For 14 crystals that contain scandium, the band gap, Debye temperature and elastic constant C11 were calculated with PBEsol in VASP and are given in the table.

\begin{tabular}{lrrr}
\hline
crystal & band gap (eV) & elastic Debye temperature (K) & C11 (GPa) \\
\hline
Cs2ScAgF6 (Fm-3m) & 3.5 & 213 & 65.6 \\
ScZn2 (I4/mmm) & 0.0 & 366 & 114.4 \\
MgScInC2 (P-4m2) & 0.6 & 395 & 136.5 \\
ScNO4 (I4\_1/amd) & 3.3 & 658 & 191.1 \\
LuScNi2Sb2 (R3m) & 0.2 & 356 & 202.2 \\
MgSc4CdO8 (F-43m) & 3.5 & 562 & 213.1 \\
Sc3GaN (Pm-3m) & 0.0 & 594 & 260.6 \\
ScC (rock salt) & 0.0 & 653 & 330.9 \\
ScAl5N6 (R3) & 3.8 & 798 & 334.6 \\
YSc2InN4 (P4mm) & 0.3 & 645 & 366.3 \\
ScAl3C3 (P6\_3/mmc) & 0.0 & 946 & 378.2 \\
ScTaSiGeO8 (I-4m2) & 3.8 & 615 & 383.8 \\
YSc2N3 (I4/mmm) & 0.0 & 771 & 384.3 \\
Sc2InN3 (I4/mmm) & 0.5 & 690 & 399.1 \\
\hline
\end{tabular}

ScAl3C3 has the highest Debye temperature of the table, 946 K, and Cs2ScAgF6 the lowest, 213 K. A tendency is seen for the Debye temperature to be higher in crystals whose elastic constant C11 is higher. Sc3GaN does not follow this tendency. Compared with ScNO4, it has the higher elastic constant C11 (260.6 GPa against 191.1 GPa), but the lower Debye temperature (594 K against 658 K). Despite almost equal values of elastic constant C11, 378.2 GPa for ScAl3C3 and 383.8 GPa for ScTaSiGeO8, the Debye temperature is 946 K for the one and 615 K for the other.